Below are 15 crystals that contain magnesium with their band gap and density. The values come from PBE+D3(BJ) calculations run in VASP 6.6.1.

| crystal | structure | band gap (eV) | density (g/cm³) |
|---|---|---|---|
| Mg2AsTe2 | P6_3/mmc | 0.0 | 5.138 |
| MgCuO2 | P4mm | 0.0 | 4.964 |
| MgIn2Se4 | R-3m | 0.4 | 4.998 |
| MgTe | rock salt | 0.4 | 4.979 |
| Mg3Zn2S5 | I4/mmm | 0.7 | 3.633 |
| Sr3MgO4 | Pm-3m | 2.0 | 4.648 |
| MgSO | R3 | 2.1 | 3.018 |
| MgZnI2Br2 | Pmm2 | 2.3 | 4.166 |
| MgI2 | R-3m | 3.2 | 4.584 |
| MgCl2 | fluorite | 3.4 | 2.548 |
| MgCl2 | Cmcm | 3.6 | 2.070 |
| Mg2SiO4 | I4/mmm | 3.7 | 3.651 |
| MgSiO3 | Ibam | 4.4 | 2.363 |
| MgBe3O4 | I-42m | 5.9 | 3.014 |
| NaMgF3 | cubic perovskite | 6.1 | 2.897 |

Crystals with a higher density tend to have a smaller band gap. Compare MgI2 with Mg3Zn2S5. With 4.584 g/cm³ against 3.633 g/cm³, MgI2 has the higher density. Its band gap, however, is larger, at 3.2 eV against 0.7 eV. Among these crystals, Mg2AsTe2 has the highest density (5.138 g/cm³) and MgCl2 (Cmcm) the lowest density (2.070 g/cm³). MgSO and MgBe3O4 have nearly the same density, 3.018 g/cm³ and 3.014 g/cm³, but clearly different band gaps: 2.1 eV and 5.9 eV.

Band gaps from PBE+D3(BJ) usually fall short of measured values.